Table below has 13 crystals that contain oxygen. Columns: volume per atom and band gap. All values calculated with PBE in VASP.

| crystal | structure | volume per atom (Å³) | band gap (eV) |
|---|---|---|---|
| BaNb2P2O11 | R-3m | 15.170 | 2.07 |
| Ba2CaMoO6 | Fm-3m | 15.114 | 2.11 |
| BaSrZr2O6 | Cmmm | 14.795 | 3.15 |
| TiZnBi2O6 | P4mm | 14.045 | 1.63 |
| YNbMn2O6 | Cc | 13.761 | 0.94 |
| BaSrHfTiO6 | I-4 | 13.546 | 2.44 |
| TiCuPbO4 | I4mm | 12.993 | 0.00 |
| In2Sn2O7 | Fd-3m | 12.710 | 0.26 |
| Li2Mg2Pb2O5 | P-3m1 | 12.205 | 0.31 |
| Ta2NbWO8 | C2/m | 11.836 | 0.00 |
| MgTiCu2O4 | P-6m2 | 11.612 | 0.00 |
| Ti2TaNbO8 | C2/m | 11.409 | 0.00 |
| CaVO3 | cubic perovskite | 11.009 | 0.00 |

Mean band gap for the 4 crystals that contain barium: 2.44 eV. For the rest: 0.35 eV. Trend: larger volume per atom, larger band gap. It holds for most rows, not all. Compare BaNb2P2O11 and BaSrZr2O6. BaNb2P2O11 has the larger volume per atom, 15.170 Å³ against 14.795 Å³. But its band gap is smaller, 2.07 eV against 3.15 eV.

The calculations say nothing about whether each crystal can be made. Some of them exist only on paper.